Calculated values of minimum direct gap and volume per atom for 12 crystals that contain aluminium are collected in the table. All calculations used HSE06+D3 and were run in VASP.

| crystal | minimum direct gap (eV) | volume per atom (Å³) |
|---|---|---|
| AlSbI6 (C2/m) | 2.896 | 46.17 |
| AlSbBr6 (C2/m) | 3.739 | 37.20 |
| AlSbCl6 (C2/m) | 4.609 | 32.22 |
| Al2Bi2Te3S3 (Pm) | 1.041 | 26.84 |
| Ca2Al2Se5 (P-3m1) | 1.709 | 26.00 |
| Al2SeS (Cm) | 3.208 | 25.53 |
| MgAl2Se4 (R-3m) | 2.155 | 24.07 |
| Mg2Al2Se5 (P-3m1) | 2.210 | 23.15 |
| Zn2Al2Se5 (P-3m1) | 1.487 | 22.37 |
| AlGePS (P3m1) | 2.729 | 22.22 |
| AlS (P6_3/mmc) | 3.260 | 22.05 |
| AlSiPS (P3m1) | 2.865 | 21.53 |

The smallest minimum direct gap, 1.041 eV, belongs to Al2Bi2Te3S3, and the largest, 4.609 eV, to AlSbCl6. No consistent trend links the volume per atom to the minimum direct gap here. AlSbI6 and AlSiPS have nearly the same minimum direct gap, 2.896 eV and 2.865 eV, but clearly different values of volume per atom, 46.17 Å³ and 21.53 Å³. Not all of these crystals need be realizable, since calculations of this kind do not address synthesis, and some exist only on paper.